Calculated mean nearest-neighbour distance and lattice parameter c, crystals of the WC type

The table lists mean nearest-neighbour distance and lattice parameter c for 8 crystals of the WC type. I calculated all values with GFN1-xTB in tblite.

```
crystal	mean nearest-neighbour distance (Å)	c (Å)
BN	1.8307	2.27
VC	2.0840	2.65
TiC	2.2008	2.77
BP	2.2340	2.82
GeC	2.2538	2.81
TiS	2.5401	3.40
TiSe	2.6451	3.47
InP	2.7569	3.40
```

Crystals with a larger mean nearest-neighbour distance mostly have a larger lattice parameter c too. Compare GeC and BP. The mean nearest-neighbour distance of GeC is larger (2.2538 Å against 2.2340 Å), but its lattice parameter c, 2.81 Å, is smaller than that of BP, 2.82 Å. Of all entries, TiSe has the largest lattice parameter c (3.47 Å) and BN the smallest (2.27 Å).